For 12 crystals that contain copper, the volume per atom and density were calculated with PBEsol, using ABINIT 10.8.3. The values are collected below. The column for mean atomic mass is taken from the formula alone.

| crystal | structure | volume per atom (Å³) | mean atomic mass (u) | density (g/cm³) |
|---|---|---|---|---|
| CuPt | R-3m | 13.4 | 129 | 16.0 |
| CuAu | P4/mmm | 14.3 | 130 | 15.2 |
| CuAu | R-3m | 14.5 | 130 | 14.9 |
| CuPd | CsCl type | 13.0 | 85 | 10.8 |
| TaCuN2 | R-3m | 12.2 | 68 | 9.3 |
| CuO | WC type | 9.2 | 40 | 7.2 |
| Cu3N | ReO3 type | 13.3 | 51 | 6.4 |
| CuO | P4_2/mmc | 10.7 | 40 | 6.2 |
| CuO | C2/c | 10.7 | 40 | 6.1 |
| ScCu | CsCl type | 16.6 | 54 | 5.4 |
| Al2Cu | P4/mmm | 15.8 | 39 | 4.1 |
| CuF2 | P4/mmm | 15.2 | 34 | 3.7 |

- Of the crystals in the table, ScCu has the largest volume per atom, 16.6 Å³, and CuO (WC type) the smallest, 9.2 Å³.
- Knowing the density of a crystal in this set says little about its volume per atom.
- The density of a crystal follows from two numbers: the mean atomic mass in u and the volume per atom in Å³. Their ratio, times 1.6605, is the density in g/cm³.
- The mean volume per atom is 10.2 Å³ for the 3 crystals that contain oxygen and 14.3 Å³ for those that do not.